### Crystals of two elements: estimated Vickers hardness and elastic constant C33

The 10 crystals of two elements in the table below are compared by their estimated Vickers hardness and elastic constant C33. Every entry is a calculated value, obtained with CHGNet 0.3.0 as implemented in the chgnet package.

```
crystal          estimated Vickers hardness (GPa)  C33 (GPa)
InAs (wurtzite)                               0.8      45.66
GaSb (wurtzite)                               1.0      66.40
AlAs (wurtzite)                               1.8     100.00
GaP (wurtzite)                                2.4     124.41
GaP (R-3m)                                    2.5      85.69
BP (wurtzite)                                 4.1     198.59
InN (wurtzite)                                4.5     142.70
GaN (wurtzite)                                9.7     328.38
AlN (wurtzite)                               10.6     309.87
Si3N4 (P6_3/m)                               14.0     382.47
```

Read row by row, the table suggests that the estimated Vickers hardness mostly follows the elastic constant C33 upward. One departure from the rule concerns AlAs and GaP (R-3m). Although AlAs has the higher elastic constant C33 (100.00 GPa, compared with 85.69 GPa), its estimated Vickers hardness of 1.8 GPa is lower than the 2.5 GPa of GaP (R-3m). Replacing one element by its heavier neighbours in the same group does not move the elastic constant C33 in a single direction: AlN 309.87 GPa, GaN 328.38 GPa, InN 142.70 GPa. Of all the entries, Si3N4 shows the highest elastic constant C33 and InAs the lowest: 382.47 GPa against 45.66 GPa. Separating out the 4 crystals that contain nitrogen gives an average elastic constant C33 of 290.86 GPa for this group and 103.46 GPa for all others.